We calculated the formation energy and mean nearest-neighbour distance of 11 crystals of space group R-3m that contain selenium with LDA. The calculations were run in CP2K. The results are in the table. The mean atomic mass is fixed by the formula. The calculations do not change it.

```
crystal	formation energy (eV/atom)	mean nearest-neighbour distance (Å)	mean atomic mass (u)
Sn2TeSe	-0.31	3.004	111
NaTlSe2	-0.53	2.861	96
AgBiSe2	-0.22	2.821	119
Ge2TeSe	-0.13	2.820	88
Cd4SnSe5	-0.45	2.804	96
AgSbSe2	-0.16	2.794	97
AgAsSe2	-0.10	2.711	85
MgZnSe2	-0.79	2.650	62
As2Se3	-0.14	2.642	77
Sn2SeS3	-0.44	2.576	69
Mo4Se3	0.09	2.501	89
```

The mean nearest-neighbour distance is largest for Sn2TeSe, at 3.004 Å. It is smallest for Mo4Se3, at 2.501 Å. There is a trend in the table. Crystals with a larger mean nearest-neighbour distance tend to have a higher mean atomic mass. MgZnSe2 does not fit the trend when compared with Mo4Se3. It has the larger mean nearest-neighbour distance of the two (2.650 Å and 2.501 Å). However, its mean atomic mass is lower (62 u and 89 u). AgBiSe2 and Ge2TeSe have almost the same mean nearest-neighbour distance, 2.821 Å and 2.820 Å. But their mean atomic mass is clearly different: 119 u for AgBiSe2 and 88 u for Ge2TeSe. We can follow one element down its group: AgAsSe2 2.711 Å, AgSbSe2 2.794 Å, AgBiSe2 2.821 Å. The mean nearest-neighbour distance grows from each crystal to the next.